The density and volume per atom of crystals that contain germanium

None of the numbers in this table were measured. They are the density and volume per atom of 11 crystals that contain germanium, computed with PBE in VASP. The mean atomic mass was not computed in the calculations but derived from the formula.

| crystal | structure | density (g/cm³) | mean atomic mass (u) | volume per atom (Å³) |
|---|---|---|---|---|
| ZrSiGeO6 | P2 | 2.86 | 32.0 | 18.60 |
| Si2Ge | I-4m2 | 3.33 | 42.9 | 21.39 |
| KLaAl2Ge2 | Pmm2 | 4.09 | 62.9 | 25.53 |
| CaGe2 | P6_3mc | 4.24 | 61.8 | 24.18 |
| Ge3As4 | P6_3/m | 4.42 | 73.9 | 27.80 |
| ZrSi2Ge2C | Cm | 4.61 | 50.8 | 18.29 |
| LaScSi2Ge2 | P2 | 5.07 | 64.2 | 21.02 |
| Ge6Se5S | C2/m | 5.36 | 71.9 | 22.27 |
| Hf2Si3Ge5 | R3m | 5.49 | 80.4 | 24.34 |
| Zr6NbGeO16 | C2 | 5.89 | 40.4 | 11.38 |
| Ni8Si3Ge | Pm | 7.67 | 52.2 | 11.30 |

The largest volume per atom belongs to Ge3As4 (27.80 Å³), while Ni8Si3Ge has the smallest (11.30 Å³). Crystals with a larger volume per atom tend to have a higher mean atomic mass as well.

Compare ZrSiGeO6 and Ni8Si3Ge: the volume per atom is larger for ZrSiGeO6 (18.60 Å³, against 11.30 Å³), while the mean atomic mass is lower (32.0 u, against 52.2 u). On average, the volume per atom is 16.09 Å³ for the 3 crystals that contain zirconium and 22.23 Å³ for the remaining ones.